Calculated effective hole mass and mean nearest-neighbour distance of crystals of space group Imm2

Listed below are 9 crystals of space group Imm2 together with their effective hole mass and mean nearest-neighbour distance. All values were calculated with PBEsol using the unnamed code.

```
crystal,hole mass (mₑ),mean nearest-neighbour distance (Å)
Si2GeSnO8,1.3,1.8049
AlGa2N3,0.5,1.9095
Zn2GeO3,1.3,1.9965
MgZn4S5,0.4,2.3311
Zn3Cd2TeS4,0.5,2.4083
Zn3TeSeS,0.2,2.4296
Zn4BeTe2Se3,0.2,2.4490
Mg4Cd4Te3SeS4,0.4,2.5535
Sr2Ca2Bi2O,0.2,2.7748
```

Among the listed crystals, the mean nearest-neighbour distance is largest for Sr2Ca2Bi2O, at 2.7748 Å, and smallest for Si2GeSnO8, at 1.8049 Å. Effective hole mass and mean nearest-neighbour distance tend to run in opposite directions: where the effective hole mass is larger, the mean nearest-neighbour distance is mostly smaller. This does not hold for every pair. Mg4Cd4Te3SeS4 has a larger effective hole mass than Zn3TeSeS (0.4 mₑ against 0.2 mₑ), but a larger mean nearest-neighbour distance (2.5535 Å against 2.4296 Å).